## Table of density of states near the Fermi level and Fermi velocity for crystals of four elements

Below are 10 crystals of four elements. The density of states near the Fermi level and Fermi velocity in the table come from WC calculations run in FLEUR MaX-R8.1. The crystal structures were relaxed with r2SCAN beforehand, and these calculations use those geometries. Unlike the other columns, the mean atomic mass comes from the formula, not from the calculations.

```
crystal   structure  DOS within 0.2 eV of the Fermi level (states/eV per atom)  mean atomic mass (u)  mean Fermi velocity (×10⁵ m/s)
HgSnTeSe       Pmm2                                                      0.210                   131                           6.677
AuSbTeSe        R3m                                                      0.340                   131                           8.760
YNbCoAu        Amm2                                                      0.530                   109                           3.446
CrNiPdPt       P2/m                                                      1.373                   103                           2.670
TaWSiC         Pmm2                                                      0.424                   101                           4.008
TiCuRuW        P4mm                                                      0.470                    99                           3.695
NbCuRhRu       P4mm                                                      0.432                    90                           4.034
TaNbCN       P4/mmm                                                      0.405                    75                           8.334
TiWSiC          R3m                                                      0.718                    68                           3.797
TiTaCN       P4/mmm                                                      0.371                    64                           7.501
```

HgSnTeSe sits at the low end with a density of states near the Fermi level of 0.210 states/eV per atom, and CrNiPdPt at the high end with 1.373 states/eV per atom. The Fermi velocity and the density of states near the Fermi level tend to move in opposite directions in this table. An exception to this is TaNbCN compared with HgSnTeSe. Its Fermi velocity is higher (8.334 ×10⁵ m/s against 6.677 ×10⁵ m/s), and still its density of states near the Fermi level (0.405 states/eV per atom) is higher than that of HgSnTeSe (0.210 states/eV per atom).